# Calculated mean nearest-neighbour distance and surface energy for films with (001) faces

The table lists the mean nearest-neighbour distance and surface energy of 16 films with (001) faces. All values were calculated with PBEsol in GPAW 26.7.0.

| crystal | crystal structure | film | mean nearest-neighbour distance (Å) | surface energy (J/m²) |
|---|---|---|---|---|
| In(001) | I4/mmm | 6.8 Å | 3.254 | 0.50 |
| Ta(001) | bcc | 13.1 Å | 2.783 | 2.76 |
| GeTe(001) | rock salt | 4.3 Å | 2.755 | 0.28 |
| Zn(001) | fcc | 9.6 Å | 2.703 | 1.10 |
| W2Mo(001) | I4/mmm | 9.5 Å | 2.644 | 4.35 |
| Mo(001) | bcc | 7.8 Å | 2.636 | 3.68 |
| Ta2V(001) | Fmmm | 19.9 Å | 2.634 | 2.50 |
| LiAlSi(001) | P4/nmm | 13.2 Å | 2.626 | 0.41 |
| TaSiGe(001) | C2 | 6.7 Å | 2.609 | 2.28 |
| ZrNi(001) | Cmcm | 10.0 Å | 2.557 | 2.12 |
| Ni2Mo(001) | Immm | 3.8 Å | 2.542 | 3.03 |
| TiMoSi4(001) | P2/c | 5.9 Å | 2.456 | 2.13 |
| Mg2ZnO3(001) | I4/mmm | 19.0 Å | 2.102 | 0.96 |
| SnO2(001) | P4_2/mnm | 6.4 Å | 1.983 | 1.85 |
| KClO4(001) | Pnma | 10.9 Å | 1.686 | 0.11 |
| SiGeO4(001) | P2_1 | 14.1 Å | 1.660 | 1.63 |

Of all entries, W2Mo(001) has the highest surface energy: 4.35 J/m². At the other end is KClO4(001), with 0.11 J/m². Sorting by mean nearest-neighbour distance gives no clear order in the surface energy. Of the crystals listed, 4 contain molybdenum. Mean surface energy: 3.30 J/m². Mean for the remainder: 1.38 J/m².